**A table of maximum atomic spin moment and formation energy for crystals that contain silicon**

For 6 crystals that contain silicon, we calculated the maximum atomic spin moment and formation energy using PBEsol as implemented in VASP, and the results are collected here.

```
crystal           max. spin moment of an atom (μB)  formation energy (eV/atom)
Co3NiSi2 (Pm)                                 0.39                      -0.560
ZnCuSi2O6 (R3)                                0.62                      -2.047
Na4VSiF12 (R-3m)                              0.95                      -2.923
MnPtSiGe (P2_1)                               1.30                      -0.345
Fe5SiB2 (I4/mcm)                              1.86                      -0.422
Fe13Si3 (Pm-3m)                               2.40                      -0.283
```

As a general tendency, the formation energy is higher in crystals whose maximum atomic spin moment is larger. For Na4VSiF12 and Co3NiSi2 the pattern is reversed: Na4VSiF12 leads in maximum atomic spin moment (0.95 μB against 0.39 μB), yet its formation energy is lower (-2.923 eV/atom against -0.560 eV/atom). Among these crystals, Fe13Si3 has the highest formation energy (-0.283 eV/atom) and Na4VSiF12 the lowest (-2.923 eV/atom).